Using SevenNet 0.13.0 at the SevenNet-l3i5 level, I obtained the elastic constant C11, elastic constant C13 and volume per atom for 17 crystals that contain tellurium, as tabulated below.

```
crystal,C11 (GPa),C13 (GPa),volume per atom (Å³)
GeSnTe2 (P4/mmm),80.96,3.9,30.21
LiSbTeSe (P3m1),49.91,14.3,26.19
LiInTe2 (R-3m),52.27,20.8,27.85
CdTe (wurtzite),51.81,26.1,36.40
Cd5Te2Se2S (R3m),60.04,26.6,31.60
Zn3Te2Se (P6_3mc),74.03,27.7,27.70
Cd4Hg2TeSe5 (P3m1),57.83,29.0,31.29
MgHg2Te3 (I-4m2),53.65,29.4,36.33
MgPbTeSe (R3m),70.23,30.1,28.37
Hg5Te4Se (I-4m2),56.52,30.7,35.68
YBiTeSe (R3m),25.41,31.6,30.45
Mn3ZnCd2Te6 (P312),60.59,33.5,26.00
Zn4TeSeS2 (P-4m2),90.93,51.2,23.31
ThAsTe (P4/nmm),98.26,52.0,27.60
Pd3Bi2Te2 (R-3m),98.10,56.0,22.93
ZnCoTeO (R3m),127.24,83.5,16.21
LaTaTe2O2 (R-3m),147.99,88.6,20.79
```

In terms of elastic constant C11, LaTaTe2O2 (147.99 GPa) and YBiTeSe (25.41 GPa) mark the two ends of the set. In general, the elastic constant C11 is lower where the volume per atom is larger, although the trend is not strict. An exception: Cd5Te2Se2S has a larger volume per atom than LiSbTeSe (31.60 Å³ against 26.19 Å³), yet its elastic constant C11 of 60.04 GPa is higher than the 49.91 GPa of LiSbTeSe.